**Crystals of three elements and their maximum atomic spin moment and Fermi velocity**

We calculated the maximum atomic spin moment and Fermi velocity of 9 crystals of three elements at the PBEsol level with FLEUR MaX-R8.1. The values are listed in the table below.

```
crystal            max. spin moment of an atom (μB)  mean Fermi velocity (×10⁵ m/s)
ErTlSe2 (R-3m)                                2.613                             0.4
MnAlPd2 (Heusler)                             3.643                             6.5
FeCoCu (P3m1)                                 2.033                             2.7
TaCrN2 (R-3m)                                 1.780                             5.4
TiAgPt2 (P4/mmm)                              0.379                             2.1
Ho2ZnPd (P4/mmm)                              3.589                             0.4
LiVSe2 (R-3m)                                 1.821                             0.9
CrWN2 (P4/mmm)                                2.182                             4.5
LaVN2 (P4/mmm)                                1.749                             2.1
```

The values of maximum atomic spin moment span the interval between 0.379 μB, for TiAgPt2, and 3.643 μB, for MnAlPd2. Within this set, the maximum atomic spin moment shows no systematic dependence on the Fermi velocity.